Calculated values (PET-OMAD-S, UPET 0.3.1) of the volume per atom and density for 12 crystals of four elements follow. The mean atomic mass column follows directly from each formula.

| crystal | structure | mean atomic mass (u) | volume per atom (Å³) | density (g/cm³) |
|---|---|---|---|---|
| Li4Zn4PN3 | P-43m | 30 | 10.922 | 4.6 |
| YGa2BN4 | Pm | 37 | 11.105 | 5.5 |
| Sr2AlSbO6 | Fm-3m | 42 | 11.741 | 5.9 |
| TaWSi2C4 | I-4 | 59 | 11.842 | 8.2 |
| AlGa5In2N8 | P3m1 | 45 | 12.261 | 6.1 |
| K2TaNbO6 | Imm2 | 45 | 12.714 | 5.9 |
| NiCu4Ag2Pt | P4/mmm | 90 | 12.999 | 11.6 |
| Si3SnPbC3 | P3m1 | 56 | 15.664 | 5.9 |
| PdPt3SiGe3 | Pm | 117 | 15.756 | 12.4 |
| Rb2IBrO6 | R3m | 47 | 18.116 | 4.3 |
| ZnIn4HgS8 | F-43m | 70 | 22.077 | 5.3 |
| ZnSnAsP | I2_12_12_1 | 72 | 23.605 | 5.1 |

Volume per atom ranges from 10.922 Å³ for Li4Zn4PN3 to 23.605 Å³ for ZnSnAsP. On the whole, sorting by volume per atom also sorts by mean atomic mass, with some departures. Compare Rb2IBrO6 with NiCu4Ag2Pt: volume per atom 18.116 Å³ against 12.999 Å³, mean atomic mass 47 u against 90 u. The volume per atom of Rb2IBrO6 is larger, yet its mean atomic mass is lower. K2TaNbO6 has a larger volume per atom than TaWSi2C4 (12.714 Å³ against 11.842 Å³), yet a lower mean atomic mass (45 u against 59 u). This pair is a further exception.

Caution: not every crystal here is known to be makeable, and some exist only on paper.